Listed below are 15 crystals of three elements with their Fermi velocity, density of states near the Fermi level, density and volume per atom, as computed with rev-vdW-DF2 in CP2K 2026.2.

```
crystal            mean Fermi velocity (×10⁵ m/s)  DOS within 0.2 eV of the Fermi level (states/eV per atom)  density (g/cm³)  volume per atom (Å³)
NaInO (P4/mmm)                                5.6                                                      0.229              4.9                  17.2
InCuAg2 (P3m1)                               10.5                                                      0.298              9.1                  17.9
HfTaB2 (P4/mmm)                               7.7                                                      0.319             12.3                  12.9
Ti2CN (R-3m)                                  6.0                                                      0.332              5.2                   9.8
AlCu2Ag (P-6m2)                               9.3                                                      0.355              6.6                  16.5
ZnPt2Sn (F-43m)                               6.7                                                      0.500             13.8                  17.3
ScInPd2 (Heusler)                             6.4                                                      0.508              8.8                  17.6
ScPd2Sn (Heusler)                             4.8                                                      0.511              8.7                  17.9
NbSiC2 (R3m)                                  3.0                                                      0.551              4.7                  12.8
AlAuN2 (R3m)                                  2.8                                                      0.613              8.4                  12.5
TaRuN2 (P-6m2)                                2.6                                                      0.903             12.2                  10.6
Ti2AlCu (Pmmm)                                3.1                                                      0.972              5.1                  15.1
La2CoNi (R3m)                                 2.3                                                      1.102              6.5                  25.4
Zr2ZnPd (Heusler)                             2.7                                                      1.390              7.9                  18.7
Sc2AlAg (F-43m)                               1.5                                                      1.435              4.8                  19.5
```

The highest and lowest values of the density of states near the Fermi level are those of Sc2AlAg (1.435 states/eV per atom) and NaInO (0.229 states/eV per atom). The density of states near the Fermi level tends to fall as the Fermi velocity rises across the table. Although AlCu2Ag has a higher Fermi velocity than NaInO (9.3 ×10⁵ m/s and 5.6 ×10⁵ m/s), its density of states near the Fermi level of 0.355 states/eV per atom is higher than the 0.229 states/eV per atom of NaInO. The tendency is also not followed by ZnPt2Sn relative to Ti2CN: with a higher Fermi velocity (6.7 ×10⁵ m/s as opposed to 6.0 ×10⁵ m/s), ZnPt2Sn has a higher density of states near the Fermi level (0.500 states/eV per atom as opposed to 0.332 states/eV per atom).